**Calculated Fermi velocity and net spin moment per atom of crystals that contain palladium**

Calculations with LDA in VASP 6.6.1 were performed for 8 crystals that contain palladium, and the resulting Fermi velocity and net spin moment per atom are collected in the table below.

\begin{tabular}{lrrr}
\hline
crystal & structure & mean Fermi velocity (×10⁵ m/s) & net moment per atom (μB) \\
\hline
FePdB2 & Amm2 & 2.71 & 0.220 \\
Ni3Pd & Pmmm & 2.16 & 0.535 \\
Fe3Pd & R-3m & 3.23 & 2.047 \\
CoPd & R-3m & 3.54 & 1.046 \\
Mn2CoPd & Pmmm & 2.47 & 1.292 \\
FeCo2Pd & P4/mmm & 2.90 & 1.503 \\
NiPd & CsCl type & 3.10 & 0.000 \\
CoPd & CsCl type & 2.36 & 1.056 \\
\hline
\end{tabular}

No clear relation between the net spin moment per atom and the Fermi velocity is seen in this table.